We now look at 17 crystals with the zinc-blende structure. Their band gaps, as given below, come from LDA (VWN) calculations carried out in FLEUR MaX-R8.1. We take the crystal structures as relaxed earlier with r2SCAN. We should keep in mind that the mean atomic mass comes from the formula alone, not from the calculations.

```
crystal  band gap (eV)  mean atomic mass (u)
ZnTe             0.986                  96.5
TaSn             0.000                 149.8
SiGe             0.489                  50.4
GaBi             0.000                 139.4
AlAs             1.365                  51.0
ZnN              0.000                  39.7
InN              0.000                  64.4
GeC              1.591                  42.3
ZnS              1.896                  48.7
ScN              2.311                  29.5
InSb             0.000                 118.3
SiSn             0.374                  73.4
AlN              3.236                  20.5
InAs             0.000                  94.9
ZnSe             1.034                  72.2
TaC              0.000                  96.5
GaAs             0.241                  72.3
```

Crystals with a higher mean atomic mass mostly have a smaller band gap, although this is a tendency rather than a strict rule. An exception appears with ZnTe and ZnN. The band gap of ZnTe is larger (0.986 eV, against 0.000 eV for ZnN), even though ZnTe has the higher mean atomic mass (96.5 u, against 39.7 u). The 3 crystals that contain indium have a mean band gap of 0.000 eV, while the others have a mean of 0.966 eV.

Band gaps calculated with LDA (VWN) are usually smaller than measured ones.